Calculations with PBE, carried out in PySCF 2.15.1, provide the Fermi velocities of the 9 crystals that contain lead listed in the table below. It should be kept in mind that the mean atomic mass follows from the formula and is therefore not an outcome of the calculations.

| crystal | structure | mean Fermi velocity (×10⁵ m/s) | mean atomic mass (u) |
|---|---|---|---|
| PbBi | R-3m | 11.711 | 208 |
| PbBi | P4/mmm | 11.290 | 208 |
| PbBi | CsCl type | 11.180 | 208 |
| PbBi | WC type | 11.044 | 208 |
| PbTe | CsCl type | 6.429 | 167 |
| SiGe2Pb | P3m1 | 4.418 | 95 |
| NbSnPbC | P3m1 | 4.247 | 108 |
| GeSn2Pb | P3m1 | 4.135 | 129 |
| Fe3Pb | Fm-3m | 2.755 | 94 |

In most cases, a higher mean atomic mass is accompanied by a higher Fermi velocity. Compared with SiGe2Pb, GeSn2Pb has the higher mean atomic mass (129 u against 95 u) and nevertheless the lower Fermi velocity (4.135 ×10⁵ m/s against 4.418 ×10⁵ m/s), contrary to the tendency. Separating the 4 crystals that contain bismuth from the remainder gives mean values of the Fermi velocity of 11.306 ×10⁵ m/s and 4.397 ×10⁵ m/s, respectively.